## Crystals that contain antimony: maximum zone-centre phonon frequency without LO shift, Young's modulus, elastic constant C33 and Poisson's ratio

We take 7 crystals that contain antimony and compare their maximum zone-centre phonon frequency without LO shift, Young's modulus, elastic constant C33 and Poisson's ratio, calculated with PBE using the unnamed plane-wave code.

```
crystal      structure  max. phonon at Γ, no LO shift (cm⁻¹)  Young's modulus (GPa)  C33 (GPa)  Poisson's ratio
InSb          wurtzite                                   166                     48      75.01            0.282
Al3GaIn2Sb6       P3m1                                   307                     61      91.46            0.265
AlGa2In2Sb5        R3m                                   301                     59      82.92            0.264
InAlSb2            R3m                                   297                     60      82.99            0.264
AlGaSbAs           R3m                                   310                     85     112.87            0.242
Ga2SbAs            R3m                                   238                     81     108.67            0.237
Li2TaSbO6          R-3                                   815                    250     274.35            0.217
```

Li2TaSbO6 has the highest Young's modulus in the table, 250 GPa, while InSb has the lowest, 48 GPa. Every crystal holds the same rank in elastic constant C33 as in Young's modulus.